### Density of states near the Fermi level, change in volume per atom and distance to the site's neighbours of point defects in crystals that contain molybdenum

The table holds calculated density of states near the Fermi level, change in volume per atom and distance to the site's neighbours. It covers 9 point defects in crystals that contain molybdenum. The calculations used PBEsol in VASP 6.6.1.

```
crystal,crystal structure,defect,DOS within 0.4 eV of the Fermi level (states/eV per atom),change in volume (%),mean distance to neighbours (Å)
Al5CuWMo,P4/mmm,"Sn-doped, cell of 32 atoms",0.213,1.691,2.856
WMoAs2P2,Cm,12.5% Te,0.275,2.054,2.639
W2MoN3,P-6m2,"Sb-doped, cell of 24 atoms",0.317,8.587,2.571
WMo3N4,P-6m2,"B-doped, cell of 32 atoms",0.382,0.621,2.181
MoN,P6_3mc,4.17% W,0.400,0.001,2.150
ReMoTe2S2,Imm2,12.5% P,0.456,-0.158,2.372
TaMoC2,P-6m2,25% Nb,0.508,-0.053,2.261
W7Mo,Pm-3,12.5% Pb,0.513,0.511,2.886
Ta3WMo3,R3m,"Ti-doped, −2.25% biaxial strain in the (0001) plane, cell of 28 atoms",0.525,-0.332,2.917
```

The highest density of states near the Fermi level belongs to Ti-doped Ta3WMo3, at 0.525 states/eV per atom. The lowest density of states near the Fermi level belongs to Sn-doped Al5CuWMo, at 0.213 states/eV per atom. In most cases a higher density of states near the Fermi level goes with a smaller change in volume per atom. This is a tendency, not a law. Not every pair fits. For Sb-doped W2MoN3 the density of states near the Fermi level is 0.317 states/eV per atom and the change in volume per atom is 8.587 %. For Sn-doped Al5CuWMo they are 0.213 states/eV per atom and 1.691 %. The change in volume per atom of Sb-doped W2MoN3 is larger, although its density of states near the Fermi level is higher.